For 11 crystals of three elements, we calculated the minimum direct gaps with G0W0@PBE as implemented in VASP. All structures were first relaxed with LDA, a method other than the one used here. The calculations do not provide the mean atomic mass. It is obtained from the formula of each crystal.

```json
[
  {"crystal": "GaTlSe2", "structure": "I4/mcm", "mean atomic mass (u)": 108.0, "minimum direct gap (eV)": 0.806},
  {"crystal": "ZrHfO4", "structure": "Pmmn", "mean atomic mass (u)": 55.6, "minimum direct gap (eV)": 5.886},
  {"crystal": "NaICl2", "structure": "R-3m", "mean atomic mass (u)": 55.2, "minimum direct gap (eV)": 4.405},
  {"crystal": "HfGeO4", "structure": "I-4m2", "mean atomic mass (u)": 52.5, "minimum direct gap (eV)": 5.604},
  {"crystal": "KLaO2", "structure": "R-3m", "mean atomic mass (u)": 52.5, "minimum direct gap (eV)": 5.266},
  {"crystal": "ZrGeO4", "structure": "I-4m2", "mean atomic mass (u)": 38.0, "minimum direct gap (eV)": 5.517},
  {"crystal": "MgZn2O3", "structure": "P3m1", "mean atomic mass (u)": 33.8, "minimum direct gap (eV)": 2.939},
  {"crystal": "GaAlN2", "structure": "P-6m2", "mean atomic mass (u)": 31.2, "minimum direct gap (eV)": 3.516},
  {"crystal": "AlCuO2", "structure": "P6_3/mmc", "mean atomic mass (u)": 30.6, "minimum direct gap (eV)": 3.017},
  {"crystal": "Ca5ZnO6", "structure": "P-3m1", "mean atomic mass (u)": 30.1, "minimum direct gap (eV)": 5.348},
  {"crystal": "Si2CO6", "structure": "C2", "mean atomic mass (u)": 18.2, "minimum direct gap (eV)": 9.584}
]
```

Si2CO6 shows the largest minimum direct gap, 9.584 eV. At the other end, GaTlSe2 has the smallest minimum direct gap, 0.806 eV. In this table, the minimum direct gap and the mean atomic mass show no clear relation. A mean minimum direct gap of 5.395 eV is found for the 8 crystals that contain oxygen, while the other crystals average 2.909 eV.